## Crystals that contain lead compared by elastic constant C44, maximum zone-centre phonon frequency without LO shift, transverse speed of sound and Poisson's ratio

Tabulated are calculated elastic constant C44, maximum zone-centre phonon frequency without LO shift, transverse speed of sound and Poisson's ratio (PET-OMAD-S, UPET) for 11 crystals that contain lead.

```
crystal      structure  C44 (GPa)  max. phonon at Γ, no LO shift (cm⁻¹)  transverse speed of sound (km/s)  Poisson's ratio
GeSnPb4           P3m1      10.25                                180.26                             1.150            0.358
K4PbTe3         I4/mcm       5.72                                168.38                             1.327            0.316
Ge2SnPb           P3m1      15.74                                209.63                             1.694            0.316
GePbTeSe           R3m      28.45                                152.89                             1.751            0.264
MgPbTeSe           R3m      30.49                                198.50                             1.922            0.280
Cd2SnPb2S5         R3m      36.14                                237.90                             1.948            0.321
Pd3Pb       Cu3Au type      59.22                                178.59                             1.958            0.341
PbSnS2            R-3m      47.23                                221.13                             1.980            0.296
Nb2PbO6          P-31m      34.94                                696.52                             2.471            0.319
Si3Ge3PbC         P3m1      36.47                                711.29                             2.912            0.254
Y3PbC            Pm-3m      55.94                                389.31                             2.996            0.184
```

Crystals with a higher transverse speed of sound mostly have a higher elastic constant C44 as well. One departure: Si3Ge3PbC exceeds Pd3Pb in transverse speed of sound (2.912 km/s against 1.958 km/s), while its elastic constant C44 of 36.47 GPa is lower than the 59.22 GPa of Pd3Pb. Crystals that contain germanium (4 in total) average 22.73 GPa in elastic constant C44, the others 38.53 GPa. The transverse speed of sound barely separates Cd2SnPb2S5 (1.948 km/s) from Pd3Pb (1.958 km/s), whereas the elastic constant C44 does: 36.14 GPa against 59.22 GPa. Among these crystals, Pd3Pb shows the highest elastic constant C44 and K4PbTe3 the lowest, with 59.22 GPa and 5.72 GPa.